## Table: density, lattice parameter a and formation energy of crystals of space group I-42m that contain oxygen

This table holds the calculated density, lattice parameter a and formation energy of 8 crystals of space group I-42m that contain oxygen. The calculations were done in MACE at the MACE-MPA-0+D3(BJ) level. Unlike the other columns, the mean atomic mass is simply worked out from the formula.

| crystal | mean atomic mass (u) | density (g/cm³) | a (Å) | formation energy (eV/atom) |
|---|---|---|---|---|
| KYTi2O6 | 31.97 | 4.643 | 5.3898 | -3.188 |
| BaSrHf2O6 | 67.79 | 7.937 | 5.8274 | -3.625 |
| KLaTi2O6 | 36.97 | 5.180 | 5.4861 | -3.248 |
| GeSn3O8 | 46.40 | 7.004 | 4.9785 | -1.806 |
| LuYSc2O6 | 44.98 | 6.123 | 5.5560 | -3.563 |
| LaLuAl2O6 | 46.38 | 7.429 | 5.2469 | -3.549 |
| NaScHf2O6 | 52.09 | 7.007 | 5.5006 | -3.349 |
| KScTi2O6 | 27.58 | 4.170 | 5.3183 | -3.079 |

- The highest formation energy in the table belongs to GeSn3O8, with -1.806 eV/atom, and the lowest to BaSrHf2O6, with -3.625 eV/atom.
- The lattice parameter a and the formation energy tend to move in opposite directions: where the lattice parameter a is larger, the formation energy is usually lower.
- An exception: KYTi2O6 has a lattice parameter a of 5.3898 Å and LaLuAl2O6 one of 5.2469 Å, so the lattice parameter a of KYTi2O6 is larger. Even so, the formation energy of KYTi2O6 (-3.188 eV/atom) is higher than that of LaLuAl2O6 (-3.549 eV/atom).
- Along KScTi2O6 -3.079 eV/atom, KYTi2O6 -3.188 eV/atom, KLaTi2O6 -3.248 eV/atom, where one element is replaced by the next one down its group, the formation energy goes down at each step.